Overview of maximum shift of a host atom and density of states near the Fermi level in point defects in crystals that contain copper

Here you will find 10 point defects in crystals that contain copper together with their maximum shift of a host atom and density of states near the Fermi level. Every value comes from a PBEsol calculation run in VASP 6.6.1.

```
crystal   crystal structure                                                                 defect  max. shift of a host atom (Å)  DOS within 0.4 eV of the Fermi level (states/eV per atom)
Al6CuPt2              P-3m1                   Al vacancy (next to 6 Al and 4 Pt), cell of 35 atoms                          0.049                                                      0.356
Cu3Ag            Cu3Au type                                    Ag-on-Cu antisite, cell of 32 atoms                          0.055                                                      0.304
Ti2AlCu              P4/mmm                                       H interstitial, cell of 33 atoms                          0.069                                                      0.901
Cu3Pd                P4/mmm    Pd vacancy, −2% biaxial strain in the (001) plane, cell of 31 atoms                          0.087                                                      0.331
MgCuSb                I-4m2  Sb vacancy, −1.5% biaxial strain in the (001) plane, cell of 23 atoms                          0.134                                                      0.173
CaCuO2               P4/mmm                                           Ca vacancy, cell of 31 atoms                          0.139                                                      0.325
Al6Cu                  C2/m                      Cu-on-Al antisite (site 3 of 3), cell of 35 atoms                          0.154                                                      0.397
AlCu                   C2/m                   Al vacancy (next to 6 Al and 6 Cu), cell of 29 atoms                          0.159                                                      0.236
Al2Cu             CdI2 type                                       O interstitial, cell of 28 atoms                          0.460                                                      0.271
Cu2NF                 P-4m2                                            N vacancy, cell of 31 atoms                          0.495                                                      0.360
```

Among the crystals in the table, the N vacancy in Cu2NF has the largest maximum shift of a host atom at 0.495 Å, and the Al vacancy in Al6CuPt2 has the smallest at 0.049 Å. The density of states near the Fermi level does not follow the maximum shift of a host atom in any obvious pattern within this set.